Here are 15 crystals of three elements with their formation energy and volume per atom. The values come from PBE calculations run in VASP. No calculation is behind the mean atomic mass. It is read off the formula.

```json
[
  {"crystal": "Mn9Pd2Pb (Imm2)", "formation energy (eV/atom)": 0.16, "volume per atom (Å³)": 14.3, "mean atomic mass (u)": 76.2},
  {"crystal": "Ag8SbAs3 (Amm2)", "formation energy (eV/atom)": 0.11, "volume per atom (Å³)": 19.8, "mean atomic mass (u)": 100.8},
  {"crystal": "Al2PCl (R-3m)", "formation energy (eV/atom)": -0.30, "volume per atom (Å³)": 19.8, "mean atomic mass (u)": 30.1},
  {"crystal": "TiCo2Ni (R-3m)", "formation energy (eV/atom)": -0.31, "volume per atom (Å³)": 11.7, "mean atomic mass (u)": 56.1},
  {"crystal": "TmAl10Fe2 (Cmcm)", "formation energy (eV/atom)": -0.35, "volume per atom (Å³)": 15.5, "mean atomic mass (u)": 42.3},
  {"crystal": "HfMoC (Pnma)", "formation energy (eV/atom)": -0.43, "volume per atom (Å³)": 14.3, "mean atomic mass (u)": 95.5},
  {"crystal": "NbReSi4 (C2/m)", "formation energy (eV/atom)": -0.43, "volume per atom (Å³)": 13.9, "mean atomic mass (u)": 65.2},
  {"crystal": "Hf4Mn4Ge7 (I4/mmm)", "formation energy (eV/atom)": -0.48, "volume per atom (Å³)": 15.7, "mean atomic mass (u)": 96.1},
  {"crystal": "La3Mn3Sb4 (Fdd2)", "formation energy (eV/atom)": -0.51, "volume per atom (Å³)": 25.5, "mean atomic mass (u)": 106.9},
  {"crystal": "TiV4Si3 (I4/mcm)", "formation energy (eV/atom)": -0.56, "volume per atom (Å³)": 13.4, "mean atomic mass (u)": 42.0},
  {"crystal": "MnFeP (Pnma)", "formation energy (eV/atom)": -0.56, "volume per atom (Å³)": 11.2, "mean atomic mass (u)": 47.3},
  {"crystal": "TiNb3Se8 (C2/m)", "formation energy (eV/atom)": -0.74, "volume per atom (Å³)": 22.4, "mean atomic mass (u)": 79.9},
  {"crystal": "Pr6Fe4Pt13 (Im-3m)", "formation energy (eV/atom)": -0.76, "volume per atom (Å³)": 19.8, "mean atomic mass (u)": 156.7},
  {"crystal": "Ir3RuO8 (R-3)", "formation energy (eV/atom)": -0.78, "volume per atom (Å³)": 9.9, "mean atomic mass (u)": 67.1},
  {"crystal": "ErNiSi (Pnma)", "formation energy (eV/atom)": -0.84, "volume per atom (Å³)": 16.6, "mean atomic mass (u)": 84.7}
]
```

Sorting by formation energy tells little about mean atomic mass. The two look unrelated in this set. The formation energy runs from -0.84 eV/atom for ErNiSi up to 0.16 eV/atom for Mn9Pd2Pb. PBE usually gives volumes slightly larger than measured, so the densities come out slightly too low.